# Results for crystals of space group Pmmm: densities of states near the Fermi level

Calculated densities of states near the Fermi level are given for 13 crystals of space group Pmmm. The calculations used r2SCAN and were run in Quantum ESPRESSO 7.5. The input structures were relaxed with PBEsol prior to this work. The mean atomic mass requires no calculation beyond the formula of each crystal.

```
crystal     DOS within 0.2 eV of the Fermi level (states/eV per atom)  mean atomic mass (u)
MnCoPdPt                                                         0.64                 103.8
Zn4Ag2AuPt                                                       0.27                 108.7
TaNbV2Si4                                                        0.54                  61.0
Ti3VSi4                                                          0.56                  38.4
NbCoNiRu                                                         0.56                  77.9
NbCoNiIr                                                         0.34                 100.7
Zn4Cu2AuPt                                                       0.25                  97.6
ZrTiH2                                                           0.47                  35.3
NiRu3                                                            1.15                  90.5
NbCoIrRu                                                         0.73                 111.3
NbCoRuMo                                                         1.00                  87.2
MnCoNiPt                                                         0.54                  91.9
TaRu2W                                                           1.04                 141.7
```

Of the crystals listed, NiRu3 has the highest density of states near the Fermi level, at 1.15 states/eV per atom, and Zn4Cu2AuPt the lowest, at 0.25 states/eV per atom. Within this set, the density of states near the Fermi level does not follow the mean atomic mass in any evident way.

NiRu3 and MnCoNiPt have nearly the same mean atomic mass (90.5 u and 91.9 u) but clearly different densities of states near the Fermi level (1.15 states/eV per atom and 0.54 states/eV per atom). For the 5 crystals in the table that contain ruthenium, the density of states near the Fermi level averages 0.90 states/eV per atom. The remaining crystals average 0.45 states/eV per atom.